In this exercise we look at 9 crystals that contain tantalum. Their formation energy, maximum zone-centre phonon frequency without LO shift, density of states near the Fermi level and volume per atom were calculated with PBEsol, using VASP 6.6.1, and are listed in the table.

| crystal | formation energy (eV/atom) | max. phonon at Γ, no LO shift (cm⁻¹) | DOS within 0.2 eV of the Fermi level (states/eV per atom) | volume per atom (Å³) |
|---|---|---|---|---|
| TaRu2 (P6_422) | −0.0129 | 222.2 | 1.180 | 14.99 |
| TaPd (CsCl type) | −0.0198 | 93.8 | 1.258 | 16.28 |
| TiTaW2 (F-43m) | −0.0452 | 265.7 | 1.088 | 16.06 |
| Ta2Be (I4/mcm) | −0.1481 | 584.1 | 0.699 | 14.47 |
| Ta2WMoC4 (Pmm2) | −0.2305 | 648.3 | 0.538 | 10.78 |
| TaSiAs (P4/nmm) | −0.5854 | 429.1 | 0.245 | 15.85 |
| TaW2N3 (R32) | −0.6563 | 558.9 | 0.441 | 10.27 |
| TaMo2CN2 (P-6m2) | −0.7518 | 682.6 | 0.305 | 10.24 |
| TaNbN (P3m1) | −0.9718 | 560.2 | 0.373 | 13.32 |

On the whole, the maximum zone-centre phonon frequency without LO shift is lower where the volume per atom is larger. Against this tendency, Ta2Be has a larger volume per atom than TaW2N3 (14.47 Å³ against 10.27 Å³) and still a higher maximum zone-centre phonon frequency without LO shift (584.1 cm⁻¹ against 558.9 cm⁻¹).

The 3 crystals that contain nitrogen have a mean volume per atom of 11.28 Å³. For the others, the mean is 14.74 Å³. The volume per atom ranges from 10.24 Å³ for TaMo2CN2 to 16.28 Å³ for TaPd.